For 15 films with (111) faces we calculated the density of states near the Fermi level, mean nearest-neighbour distance and work function with PBE, using GPAW 26.7.0. The results are collected in the table below.

```
crystal	crystal structure	film	DOS within 0.2 eV of the Fermi level (states/eV per atom)	mean nearest-neighbour distance (Å)	work function (eV)
Au(111)	fcc	14.5 Å	0.30	2.950	5.186
Ag(111)	fcc	14.4 Å	0.29	2.917	4.438
Al(111)	fcc	18.7 Å	0.41	2.858	4.081
In2Pt(111)	antifluorite	18.7 Å	0.45	2.792	4.042
Pd(111)	fcc	13.7 Å	2.31	2.783	5.257
Ti(111)	fcc	4.7 Å	2.11	2.671	4.283
NbMo6(111)	–	13 Å, Nb at the surface	0.96	2.642	3.486
Mo(111)	–	13 Å, Mo at the surface	0.86	2.619	3.973
K2WCl6(111)	Fm-3m	5.8 Å	1.37	2.584	4.144
Ti4Ni3Mo2(111)	–	10 Å, Mo at the surface	1.46	2.454	4.462
Co(111)	–	8 Å, Co at the surface	0.80	2.435	5.013
Fe(111)	bcc	12.2 Å	1.12	2.420	3.910
TiCo2Si3(111)	–	12 Å, Ti at the surface	0.79	2.318	2.984
CoSi2(111)	fluorite	18.6 Å	0.49	2.317	5.086
Co3Cu2Si4(111)	–	9 Å, Cu at the surface	0.36	2.283	4.255
```

Of the crystals listed, Au(111) has the largest mean nearest-neighbour distance (2.950 Å) and Co3Cu2Si4(111) has the smallest mean nearest-neighbour distance (2.283 Å). No clear trend links work function to mean nearest-neighbour distance in this set of crystals.